This table collects calculated density, mean nearest-neighbour distance and band gap for 12 crystals of space group P1. The method throughout is r2SCAN, and the program is VASP. The mean atomic mass listed here follows from the formula alone and is not an output of the calculations.

```
crystal,density (g/cm³),mean nearest-neighbour distance (Å),mean atomic mass (u),band gap (eV)
Na4MgZnSi2O8,3.04,1.83,22.86,4.2
Zr3Si6Ge3N16,4.24,1.77,31.58,3.3
ZnCu2GeS4,4.41,2.26,49.17,0.7
AlGa7In4As6P6,4.79,2.44,67.07,0.8
Cu3SbS4,4.82,2.29,55.08,0.0
V2SbAsO8,4.91,1.78,35.55,1.5
MgZn2CdO4,5.12,1.97,41.43,1.3
Al2In4B2Sb3As5,5.26,2.38,79.67,0.0
Cd4HgTe4Se,6.06,2.76,123.96,0.7
Re2MoSe4,8.60,2.53,112.04,1.2
Cu2Au3Sn,13.89,2.66,139.45,0.0
TaNb2W3,15.09,2.75,153.05,0.0
```

The density and the mean atomic mass tend to go together here. Where the density is higher, the mean atomic mass is mostly higher as well. One exception is MgZn2CdO4. Its density is higher than that of AlGa7In4As6P6 (5.12 g/cm³ against 4.79 g/cm³), yet its mean atomic mass is lower (41.43 u against 67.07 u). AlGa7In4As6P6 is less dense than MgZn2CdO4 even though its atoms are heavier. The reason is that they take up more room, 23.3 Å³ per atom against 13.4 Å³, and density is the mean atomic mass divided by the volume per atom. The highest density in the table belongs to TaNb2W3 (15.09 g/cm³). The lowest density belongs to Na4MgZnSi2O8 (3.04 g/cm³).